### Table of crystals of three elements with their band gap and effective electron mass

The table lists the band gap and effective electron mass of 9 crystals of three elements, calculated with PBE+D3 in CP2K 2026.2. Before these calculations, the crystal structures were relaxed with PBEsol. Unlike the other columns, the mean atomic mass comes from the formula alone, not from the calculations.

```
crystal          band gap (eV)  electron mass (mₑ)  mean atomic mass (u)
SiCO4 (C222_1)             6.5               0.573                 17.35
Si3Ge3N8 (R3)              3.1               0.358                 29.59
MgZn4O5 (Cm)               1.1               0.188                 36.58
MgCdO2 (P-4m2)             1.0               0.205                 42.18
SiSn3O8 (P2)               1.5               0.204                 42.68
LaAlO3 (Imma)              3.7               0.523                 42.78
K2PbO3 (Cmcm)              1.3               0.454                 55.57
CaCd2P2 (P-3m1)            1.0               0.110                 65.37
BaIF (P4/nmm)              3.9               0.460                 94.41
```

The smallest effective electron mass belongs to CaCd2P2 (0.110 mₑ), the largest effective electron mass to SiCO4 (0.573 mₑ). The effective electron mass and the band gap tend to rise together: a larger effective electron mass usually comes with a larger band gap. Compare MgCdO2 with MgZn4O5: the effective electron mass is 0.205 mₑ for MgCdO2 and 0.188 mₑ for MgZn4O5, while the band gap is 1.0 eV and 1.1 eV. So the crystal with the larger effective electron mass here has the smaller band gap.